### Crystals that contain titanium: calculated bulk modulus, volume per atom and Debye temperature

The table lists the bulk modulus, volume per atom and Debye temperature of 6 crystals that contain titanium. We calculate all values with rigid-ion Morse in LAMMPS 22 Jul 2025.

| crystal | bulk modulus (GPa) | volume per atom (Å³) | elastic Debye temperature (K) |
|---|---|---|---|
| Ti2MnNi3O8 (R-3m) | 161.55 | 10.848 | 590 |
| ZrTiO4 (I-4m2) | 193.90 | 12.915 | 597 |
| Ca2TiSnO6 (P4/mmm) | 166.71 | 12.187 | 663 |
| TiO2 (Fd-3m) | 92.12 | 23.276 | 427 |
| BaSr2TiSn2O9 (P-3m1) | 158.26 | 13.188 | 534 |
| TiGe4SnO12 (C2) | 111.78 | 13.318 | 507 |

A larger volume per atom mostly goes with a lower Debye temperature in this set. Compared with Ti2MnNi3O8, ZrTiO4 has a larger volume per atom (12.915 Å³ against 10.848 Å³), yet a higher Debye temperature (597 K against 590 K), contrary to the trend. The table spans volume per atom values between 10.848 Å³, for Ti2MnNi3O8, and 23.276 Å³, for TiO2.